For each of 7 crystals of space group C2/m, the table gives the minimum direct gap and effective electron mass, computed with revTPSS using the VASP code. Each structure had first been relaxed with r2SCAN, a separate method from that used for the calculations themselves.

| crystal | minimum direct gap (eV) | electron mass (mₑ) |
|---|---|---|
| ScGaIn2N4 | 1.2 | 0.11 |
| Cd3SiGe2N6 | 1.3 | 0.13 |
| Ga2In2GeO8 | 1.7 | 0.23 |
| ScAlIn2N4 | 1.8 | 0.17 |
| YScIn2N4 | 2.0 | 0.19 |
| HfSn3O8 | 2.1 | 0.27 |
| HfSi3O8 | 3.6 | 0.90 |

Of all the crystals here, HfSi3O8 has the largest minimum direct gap, at 3.6 eV, and ScGaIn2N4 the smallest minimum direct gap, at 1.2 eV. As a loose trend, the minimum direct gap is larger in those crystals whose effective electron mass is larger. The trend is not without exceptions. The effective electron mass of Ga2In2GeO8 is larger than that of ScAlIn2N4, 0.23 mₑ compared with 0.17 mₑ, but the minimum direct gap of Ga2In2GeO8 is smaller: 1.7 eV against 1.8 eV. Averaged over the 3 crystals that contain oxygen, the minimum direct gap is 2.5 eV. For the others, it is 1.6 eV.